## Calculated work function and surface energy of films that contain tantalum

The work function and surface energy given here for 15 films that contain tantalum were calculated, with PBE as the method and CP2K as the code.

```
crystal           crystal structure    film  work function (eV)  surface energy (J/m²)
TaMoN2(10-10)                 P-3m1   5.0 Å                4.69                   1.91
Ta2Mo3(010)                    Fmmm   4.6 Å                4.49                   2.65
ZrTa3C4(010)                 P2_1/m   8.0 Å                3.81                   3.34
Ta2NbO6(10-10)                P-3m1   9.4 Å                4.38                   0.53
TaW2(001)                      Fmmm  20.3 Å                4.90                   3.25
TaNbRu2(110)                 P4/mmm   6.5 Å                4.67                   2.39
TiTaSiGe(010)                    Cm   3.6 Å                4.05                   1.72
TaMoCN(11-20)                  P3m1   8.8 Å                4.03                   2.54
TaAlCoRu(110)                  P4mm   6.6 Å                4.77                   2.04
TaCo3(111)               Cu3Au type   8.4 Å                4.84                   2.90
TaWO4(010)                     Cmmm   7.1 Å                5.25                   1.18
TaNb3V2N6(10-10)              P-62m   8.7 Å                4.05                   2.73
Ti2TaC3(010)                   Immm   8.8 Å                4.11                   1.61
TaAl12(001)                    Im-3   7.7 Å                4.33                   1.06
TiTaNbC3(110)                  I4mm   4.4 Å                3.58                   1.75
```

TaWO4(010) has the largest work function in the table, 5.25 eV, and TiTaNbC3(110) the smallest, 3.58 eV. No clear tendency links the surface energy to the work function in this table. If we take only the 4 crystals that contain carbon, the mean work function is 3.88 eV, compared with 4.58 eV for the remaining ones.